The table lists the distance to the site's neighbours, substitution energy and change in volume per atom of 8 point defects in crystals that contain nickel, calculated with PET-OMat-S in UPET 0.3.1.

| crystal | crystal structure | defect | mean distance to neighbours (Å) | substitution energy (eV) | change in volume (%) |
|---|---|---|---|---|---|
| Ni | fcc | Zn-doped, cell of 27 atoms | 2.498 | -0.4 | 0.754 |
| Ni23B6 | Fm-3m | Pd-doped, cell of 29 atoms | 2.469 | -0.2 | 1.225 |
| NiSi | Pnma | Al-doped, cell of 32 atoms | 2.488 | -0.1 | 0.441 |
| CoNi2Si6 | P-3m1 | Pt-doped, cell of 36 atoms | 2.472 | 0.0 | 2.039 |
| Ni5Pd | C2/m | Co-doped, cell of 36 atoms | 2.552 | 0.0 | 0.008 |
| Co5NiS8 | F-43m | Cu-doped, cell of 56 atoms | 2.245 | 0.4 | 0.589 |
| Ni3Pt | Cu3Au type | Co-doped, cell of 32 atoms | 2.516 | 0.4 | -1.318 |
| FeNi6Pt | Fm-3m | Co-doped, cell of 32 atoms | 2.535 | 0.4 | -0.213 |

In most cases, the change in volume per atom is smaller where the distance to the site's neighbours is larger. The trend does not hold for Pt-doped CoNi2Si6 and Cu-doped Co5NiS8. Although the distance to the site's neighbours of Pt-doped CoNi2Si6 is larger (2.472 Å versus 2.245 Å), its change in volume per atom, 2.039 %, is larger than that of Cu-doped Co5NiS8, 0.589 %. Pt-doped CoNi2Si6 has the largest change in volume per atom in the table at 2.039 %, while Co-doped Ni3Pt has the smallest at -1.318 %. All defects are neutral, and their energies refer to atoms exchanged with the pure elements.